# Density and volume per atom for a set of crystals of space group P-6m2

This table gives the density and volume per atom for 8 crystals of space group P-6m2. The values come from calculations with PBE, done in VASP. The mean atomic mass is not a result of the calculations. It follows from the formula.

| crystal | mean atomic mass (u) | density (g/cm³) | volume per atom (Å³) |
|---|---|---|---|
| Rb3Ag | 91.1 | 2.2 | 70.31 |
| Ca2Se | 53.0 | 2.6 | 33.51 |
| Li2Mo3Sb | 70.6 | 3.2 | 36.70 |
| Ca2PbB | 74.5 | 4.3 | 28.63 |
| Ga4SbAs | 79.3 | 5.8 | 22.72 |
| ZnGe3 | 70.8 | 6.1 | 19.15 |
| AlCu2 | 51.4 | 6.4 | 13.24 |
| TaHO2 | 53.5 | 8.6 | 10.34 |

The density and the volume per atom tend to move in opposite directions. Where the density is higher, the volume per atom is mostly smaller. Li2Mo3Sb does not fit the pattern when set beside Ca2Se. Its density is higher (3.2 g/cm³ against 2.6 g/cm³). Its volume per atom is larger (36.70 Å³ against 33.51 Å³). Li2Mo3Sb is denser than Ca2Se, although its volume per atom is larger. Its atoms are heavier on average: 70.6 u against 53.0 u. This explains the difference, since density is mean atomic mass over volume per atom. The volume per atom ranges from 10.34 Å³ for TaHO2 to 70.31 Å³ for Rb3Ag.